Band gaps for crystals of space group Imma

We calculated the band gaps of 8 crystals of space group Imma. The method was PBEsol, and the program was GPAW 26.7.0. The results are in the table. Before these calculations, the structures were relaxed with LDA. The mean atomic mass in the table followed directly from each formula. Band gaps from PBEsol are usually smaller than measured ones.

```
crystal   band gap (eV)  mean atomic mass (u)
ScAlMgO4           4.25                  22.9
ScZnAlO4           3.51                  28.8
MgSn2O4            0.67                  46.5
ZrSnS4             0.31                  56.4
MgCuHg             0.00                  96.1
AgPtPb             0.00                 170.0
MgZnCu             0.00                  51.1
MgCuAg             0.00                  65.2
```

A higher mean atomic mass generally went with a smaller band gap. This was a tendency, not a strict rule. An exception appeared with ZrSnS4. Its mean atomic mass of 56.4 u exceeded the 51.1 u of MgZnCu. Its band gap of 0.31 eV was nonetheless larger than that of MgZnCu, which was 0.00 eV.